Computed change in volume per atom and distance to the site's neighbours for point defects in crystals that contain carbon

Using MACE 0.3.16 at the MACE-MPA-0 level, we calculated the change in volume per atom and distance to the site's neighbours of 13 point defects in crystals that contain carbon. The table summarizes the results.

| crystal | crystal structure | defect | change in volume (%) | mean distance to neighbours (Å) |
|---|---|---|---|---|
| Si3Ge2C | P3m1 | 16.7% Sb | 6.485 | 2.3763 |
| W2MoC3 | P-6m2 | 16.7% P | 5.357 | 2.4858 |
| Si7C | Pmm2 | Al-doped, cell of 32 atoms | 5.076 | 2.4924 |
| Ti6AlGaC2 | P4/mmm | 16.7% Mg | 2.271 | 2.1568 |
| TiSiC2 | P3m1 | Bi-doped, cell of 36 atoms | 1.955 | 2.2486 |
| HfTiC | R3m | 25% P, +0.5% biaxial strain in the (0001) plane | 1.837 | 2.3845 |
| Ti8CN3 | P-4m2 | B-doped, cell of 24 atoms | 1.303 | 2.1470 |
| TaNbCN | P3m1 | 25% O | 0.762 | 2.2969 |
| Ti2SnC | P6_3/mmc | 25% B, +1.6% biaxial strain in the (0001) plane | 0.378 | 2.1933 |
| Ge3C | P-4m2 | 4.17% Ga | -0.020 | 2.1191 |
| Si3GeC2 | I-4m2 | N-doped, cell of 30 atoms | -0.247 | 1.9543 |
| TaNbC2 | P4/mmm | 12.5% Ti | -0.635 | 2.2250 |
| CdSiTeC | R3m | Al-doped, cell of 28 atoms | -2.101 | 1.9869 |

A larger change in volume per atom mostly goes with a larger distance to the site's neighbours. Ti6AlGaC2 with 16.7% Mg departs from this trend: its change in volume per atom of 2.271 % exceeds the 0.762 % of TaNbCN with 25% O, yet its distance to the site's neighbours of 2.1568 Å is smaller than the 2.2969 Å of TaNbCN with 25% O.